**Calculated volume per atom, formation energy and density across crystals that contain indium**

Below are calculated volume per atom, formation energy and density for 6 crystals that contain indium. The calculations used PBEsol and ran in VASP. These are calculated results. They do not show whether all of the crystals can be made, and some of them exist only on paper.

```
crystal,volume per atom (Å³),formation energy (eV/atom),density (g/cm³)
Sr2NbInO6 (P4/mmm),13.661,-2.64,5.82
AlGa2In5As2N6 (Imm2),16.393,-0.10,6.17
In4CuPd (I422),19.485,-0.23,8.94
LaInRh2Pb (I4mm),22.285,-0.37,9.94
GaIn4Sb3N2 (Imm2),23.995,0.08,6.38
Rb2LiInCl6 (Fm-3m),25.667,-1.68,3.27
```

At the top for volume per atom stands Rb2LiInCl6, with 25.667 Å³. At the bottom stands Sr2NbInO6, with 13.661 Å³. There is no obvious pattern between the volume per atom and the formation energy in these data.